# Density, mean nearest-neighbour distance and formation energy of crystals that contain silicon

The table below lists the density, mean nearest-neighbour distance and formation energy of 8 crystals that contain silicon, all calculated with r2SCAN+rVV10 in VASP.

| crystal | density (g/cm³) | mean nearest-neighbour distance (Å) | formation energy (eV/atom) |
|---|---|---|---|
| Si4Ge4Sn3C3 (R3m) | 5.2 | 2.2088 | 0.4129 |
| SiGe3 (P-3m1) | 4.6 | 2.4051 | 0.0181 |
| SiTe (Cmc2_1) | 4.5 | 2.4536 | -0.0167 |
| Ta2Si3Ge (Amm2) | 9.6 | 2.6916 | -0.3199 |
| CrSiTe3 (R-3) | 5.5 | 2.5255 | -0.3209 |
| TiTaSi3Ge (C222) | 7.3 | 2.5329 | -0.4512 |
| CrSiS3 (R-3) | 3.1 | 2.2058 | -0.8873 |
| ScInSi2O7 (C2) | 4.2 | 1.7116 | -3.0568 |

Crystals with a larger mean nearest-neighbour distance mostly have a higher density as well. The trend does not hold for SiTe and Si4Ge4Sn3C3. The mean nearest-neighbour distance of SiTe (2.4536 Å) exceeds that of Si4Ge4Sn3C3 (2.2088 Å), while the density of SiTe (4.5 g/cm³) is lower than the 5.2 g/cm³ of Si4Ge4Sn3C3. Ta2Si3Ge has the highest density in the table, 9.6 g/cm³, while CrSiS3 has the lowest, 3.1 g/cm³.